We report the band gap, density and volume per atom of 14 crystals that contain oxygen. All values were obtained from LDA calculations performed with CP2K.

\begin{tabular}{lrrr}
\hline
crystal & band gap (eV) & density (g/cm³) & volume per atom (Å³) \\
\hline
ZnGa2GeO6 (P-6m2) & 0.00 & 5.9 & 10.48 \\
CuO2 (R-3m) & 0.00 & 5.6 & 9.43 \\
V2CO (R-3m) & 0.00 & 6.2 & 8.77 \\
ZnCuO2 (P4mm) & 0.00 & 6.0 & 11.13 \\
TiCrO3 (R3c) & 0.00 & 5.2 & 9.40 \\
ZrSn3O8 (I-42m) & 2.01 & 7.2 & 11.12 \\
AlInO3 (Cm) & 2.04 & 5.9 & 10.77 \\
Na2ZnSnO4 (P-1) & 2.04 & 5.6 & 10.94 \\
LaCuO2 (R-3m) & 2.40 & 5.6 & 17.51 \\
TiGeO4 (I-4m2) & 2.48 & 4.8 & 10.71 \\
ZrTiO4 (P2/c) & 2.74 & 4.5 & 12.44 \\
ZrO2 (P4\_2/nmc) & 3.95 & 6.3 & 10.77 \\
CaGeO3 (R-3) & 4.16 & 4.7 & 11.26 \\
Ca4OF6 (P4\_2/nmc) & 4.79 & 3.2 & 13.86 \\
\hline
\end{tabular}

In general, the volume per atom is larger where the band gap is larger, although the relation is not strict. This tendency is not without exceptions. Although TiGeO4 has the larger band gap (2.48 eV against 0.00 eV for ZnCuO2), its volume per atom of 10.71 Å³ is smaller than that of ZnCuO2, 11.13 Å³. Crystals that contain zinc, 3 in number, show a mean band gap of 0.68 eV, whereas the others show a mean of 2.23 eV.